Outward shift of the neighbours, maximum shift of a host atom and defect formation energy for a set of point defects in crystals that contain antimony

Listed below are 13 point defects in crystals that contain antimony with their outward shift of the neighbours, maximum shift of a host atom and defect formation energy. The values were calculated in UPET at the PET-OMAD-S level.

| crystal | crystal structure | defect | mean outward shift of neighbours (Å) | max. shift of a host atom (Å) | defect formation energy (eV) |
|---|---|---|---|---|---|
| Nb6AlSb | Pm-3 | Al vacancy, cell of 31 atoms | 0.0 | 0.016 | 3.95 |
| Rb2Mg2BiSb | P4mm | Sb-on-Bi antisite, cell of 24 atoms | 0.0 | 0.035 | −0.29 |
| Ga6SbAsP4 | C222 | As-on-Ga antisite (next to 4 P), cell of 48 atoms | 0.1 | 0.098 | 2.02 |
| Ga2SbAs | R3m | As-on-Sb antisite (site 1 of 2), cell of 32 atoms | −0.1 | 0.117 | −0.40 |
| Ga8SbAs6P | Pmm2 | Sb-on-As antisite (site 2 of 3), cell of 32 atoms | 0.1 | 0.127 | 0.60 |
| AlGaSbP | R3m | Al-on-P antisite, cell of 28 atoms | 0.1 | 0.135 | 2.07 |
| Al2In3Sb4As | Cm | Al-on-In antisite (site 3 of 3), cell of 30 atoms | −0.1 | 0.139 | −0.10 |
| Sb4Te5Se | – | Sb-on-Te antisite (site 1 of 3), sheet, cell of 20 atoms | −0.1 | 0.194 | 0.57 |
| Sb | R-3m | Sb vacancy, cell of 31 atoms | −0.1 | 0.194 | 1.27 |
| SrCu2Sb2 | P4/nmm | Cu-on-Sb antisite (4-fold site), cell of 30 atoms | −0.1 | 0.233 | 0.68 |
| AlGaInSb3 | Cm | In vacancy (site 2 of 2), cell of 23 atoms | −0.4 | 0.465 | 2.17 |
| Ga5SbAs4 | Cm | As vacancy (site 4 of 4), cell of 29 atoms | −0.2 | 0.868 | 2.80 |
| GaIn2Sb3 | P3m1 | Sb vacancy (next to 3 Ga and 1 In), cell of 23 atoms | −0.1 | 1.069 | 2.40 |

Crystals with a larger maximum shift of a host atom mostly had a smaller outward shift of the neighbours. One counterexample was the Sb-on-As antisite in Ga8SbAs6P, whose maximum shift of a host atom of 0.127 Å was larger than that of the Al vacancy in Nb6AlSb, at 0.016 Å. Its outward shift of the neighbours, 0.1 Å, was nevertheless larger than the 0.0 Å found for the Al vacancy in Nb6AlSb.

Another exception concerned the Al-on-P antisite in AlGaSbP and the Sb-on-Bi antisite in Rb2Mg2BiSb. Although the Al-on-P antisite in AlGaSbP had the larger maximum shift of a host atom, at 0.135 Å against 0.035 Å, its outward shift of the neighbours was larger, at 0.1 Å against 0.0 Å for the Sb-on-Bi antisite in Rb2Mg2BiSb. A mean maximum shift of a host atom of 0.558 Å was found for the 3 crystals that contain indium, compared with 0.202 Å for the remaining ones.